Each of the 8 crystals of three elements in the table has its extinction coefficient at 193 nm, maximum atomic spin moment, reflectance at 589 nm and mean nearest-neighbour distance listed, as calculated with r2SCAN in VASP.

| crystal | structure | extinction coefficient at 193 nm | max. spin moment of an atom (μB) | reflectance at 589 nm (%) | mean nearest-neighbour distance (Å) |
|---|---|---|---|---|---|
| VInO3 | R3c | 1.32 | 1.9 | 15.7 | 2.0185 |
| VIn3O6 | R3 | 1.23 | 1.8 | 14.6 | 2.0674 |
| NdGaO3 | cubic perovskite | 0.69 | 2.7 | 14.6 | 2.0799 |
| Zr3VN4 | Pm-3m | 1.58 | 2.2 | 60.3 | 2.2632 |
| Fe2CoSi | F-43m | 1.83 | 2.8 | 63.5 | 2.4104 |
| TiCoGe | P-62m | 2.01 | 0.7 | 56.4 | 2.4542 |
| CoNi6Sn | P4/mmm | 2.07 | 2.1 | 68.2 | 2.4891 |
| Ni6PtSn | P4/mmm | 1.95 | 0.8 | 67.7 | 2.5599 |

The extinction coefficient at 193 nm and the reflectance at 589 nm tend to rise together: a higher extinction coefficient at 193 nm usually comes with a higher reflectance at 589 nm. The tendency does not hold for TiCoGe and Fe2CoSi. The extinction coefficient at 193 nm of TiCoGe is higher, at 2.01 against 1.83, but its reflectance at 589 nm is lower: 56.4 % against 63.5 %.